Let us work through a set of 16 films with (100) faces. Their ionisation energy and minimum direct gap were calculated with VASP at the PBE level and are listed below.

```
crystal          crystal structure                    film  ionisation energy (eV)  minimum direct gap (eV)
Na5Br4Cl(100)               I4/mmm                   6.3 Å                   5.693                     3.32
SiO2(100)                   rutile                   6.3 Å                   8.727                     4.56
SiSn(100)                     Pmma         8.4 Å, H-capped                   4.584                     1.15
HfTiO4(100)                  I-4m2                   7.8 Å                   6.856                     3.25
Mg2ClF3(100)                     –  9 Å, Cl at the surface                   7.240                     3.37
ZnSiO3(100)                   C2/m                  10.0 Å                   6.476                     1.55
Nb2S5(100)                      C2                  15.6 Å                   6.323                     0.78
Sc3AlIn2N6(100)               C2/m                   6.8 Å                   3.796                     1.67
La4S3N2(100)                  Pnnm                  10.2 Å                   4.285                     1.37
CaPbO2(100)                   Pmma                   7.4 Å                   3.247                     1.46
ZnCd2S3(100)                 I-4m2                   4.1 Å                   5.939                     2.18
NaTaO3(100)                   Cmcm                  14.4 Å                   7.212                     3.71
TaVO5(100)                  Pmn2_1                   9.4 Å                   6.563                     1.71
Al2GaAsN2(100)                P2_1                   5.2 Å                   5.592                     1.79
SrCaTi2O6(100)               I-42m                  10.9 Å                   6.191                     2.60
AlGa2SbP2(100)               I-4m2                   4.1 Å                   4.710                     0.94
```

Comparing the columns, crystals with a higher ionisation energy mostly have a larger minimum direct gap as well. Compare Nb2S5(100) and Sc3AlIn2N6(100). Nb2S5(100) has the higher ionisation energy, 6.323 eV against 3.796 eV. But its minimum direct gap, 0.78 eV, is smaller than the 1.67 eV of Sc3AlIn2N6(100). Among the crystals, 3 contain nitrogen. Their ionisation energy averages 4.558 eV, and that of the other crystals averages 6.135 eV.